## Computed defect formation energy and gap between filled and empty levels of oxygen vacancies in crystals that contain oxygen

Here are the calculated defect formation energy and gap between filled and empty levels for 11 oxygen vacancies in crystals that contain oxygen, obtained with PBEsol in Quantum ESPRESSO.

```
crystal    crystal structure                                                                defect  defect formation energy (eV)  gap between filled and empty levels (eV)
Li4GeO4                 Cmcm                             O vacancy (site 2 of 2), cell of 35 atoms                         4.556                                       3.1
ZrTi3O8                 Cmmm                             O vacancy (site 2 of 3), cell of 23 atoms                         4.705                                       0.0
Li2O                    R-3m  O vacancy, +1.6% biaxial strain in the (111) plane, cell of 23 atoms                         6.684                                       1.8
HfTiPb2O6               P4mm                            O vacancy (next to 2 Hf), cell of 29 atoms                         5.196                                       0.8
GeSnO4                Pmn2_1                            O vacancy (next to 3 Sn), cell of 23 atoms                         3.918                                       0.8
AlGa3GeO8                 Cm                             O vacancy (site 5 of 8), cell of 25 atoms                         5.780                                       1.7
TiO2                P4_2/mnm                                           O vacancy, cell of 23 atoms                         4.870                                       0.0
LaAs3O9               C222_1                             O vacancy (site 5 of 5), cell of 25 atoms                         1.138                                       3.0
AlGaIn2O6                 Cm                             O vacancy (site 3 of 6), cell of 29 atoms                         5.264                                       1.5
LaNbO4                I4_1/a                                           O vacancy, cell of 23 atoms                         6.065                                       1.1
PbTiO3                  P4mm                            O vacancy (next to 2 Ti), cell of 29 atoms                         4.947                                       0.3
```

The 4 crystals that contain titanium have a mean gap between filled and empty levels of 0.3 eV. For the others the mean is 1.9 eV. In this table the defect formation energy and the gap between filled and empty levels show no clear relation. Each defect is neutral, and its energy is taken relative to the pure elements with which atoms are exchanged.